Listed below are the minimum direct gap and ionisation energy of 11 films that contain zinc. The values were calculated with the unnamed code at the HSE06 level. Structural relaxation was performed separately, using PBEsol, before the properties were computed.

```
crystal	crystal structure	film	minimum direct gap (eV)	ionisation energy (eV)
MgZnCdP2(11-20)	–	8 Å, Cd at the surface	1.013	4.62
Mg2ZnO3(11-20)	P-3m1	4.5 Å	1.948	5.08
MgZnBeP2(11-20)	–	8 Å, Be at the surface	1.915	5.36
MgZnSe2(11-20)	R3m	6.1 Å	3.290	6.42
MgZn2P2(11-20)	–	8 Å, Zn at the surface	1.661	4.98
K2ZnCdBi2(11-20)	P-6m2	4.8 Å	1.502	3.90
MgZn4Se4S(11-20)	R3m	4.0 Å	3.525	6.52
Sr2ZnAsP(100)	Cmc2_1	6.3 Å	0.760	3.83
MgZnO2(010)	C2/m	6.0 Å	2.573	5.73
ScZnInO4(11-20)	R3m	8.5 Å	3.437	6.31
ZnHgSeS(11-20)	R3m	16.3 Å	1.731	6.19
```

In most cases, the ionisation energy is higher where the minimum direct gap is larger. One counterexample is found in Mg2ZnO3(11-20), whose minimum direct gap is larger than that of ZnHgSeS(11-20) (1.948 eV against 1.731 eV) while its ionisation energy is lower (5.08 eV against 6.19 eV).

The 3 crystals that contain selenium show a mean ionisation energy of 6.38 eV, compared with 4.98 eV for the remaining ones. Among the crystals listed, MgZn4Se4S(11-20) exhibits the highest ionisation energy, at 6.52 eV, while Sr2ZnAsP(100) exhibits the lowest, at 3.83 eV.